We calculate the density of states near the Fermi level, formation energy, density and volume per atom of 8 crystals of space group I-4m2 with revTPSS, using VASP, and collect the results in the table below.

| crystal | DOS within 0.2 eV of the Fermi level (states/eV per atom) | formation energy (eV/atom) | density (g/cm³) | volume per atom (Å³) |
|---|---|---|---|---|
| SrCuPdGe2 | 0.462 | -0.547 | 7.24 | 18.491 |
| SrCuAuGe2 | 0.306 | -0.445 | 8.54 | 19.183 |
| SrZnCuGe2 | 0.228 | -0.412 | 6.57 | 18.283 |
| SrCuAgGe2 | 0.304 | -0.356 | 7.00 | 19.172 |
| AlIn2PN2 | 0.079 | -0.255 | 5.35 | 16.332 |
| Ge5Sn | 0.042 | 0.030 | 5.32 | 25.087 |
| Ge5Pb | 0.099 | 0.160 | 6.06 | 26.036 |
| Ge4C | 0.093 | 0.397 | 5.51 | 18.234 |

At the top of the range for density of states near the Fermi level stands SrCuPdGe2 with 0.462 states/eV per atom. At the bottom stands Ge5Sn with 0.042 states/eV per atom. In most cases, a higher density of states near the Fermi level goes together with a higher density. Compare SrCuPdGe2 with SrCuAuGe2: SrCuPdGe2 has the higher density of states near the Fermi level, 0.462 states/eV per atom against 0.306 states/eV per atom, while its density of 7.24 g/cm³ is lower than the 8.54 g/cm³ of SrCuAuGe2. The 4 crystals that contain strontium have a mean density of states near the Fermi level of 0.325 states/eV per atom, the others one of 0.078 states/eV per atom.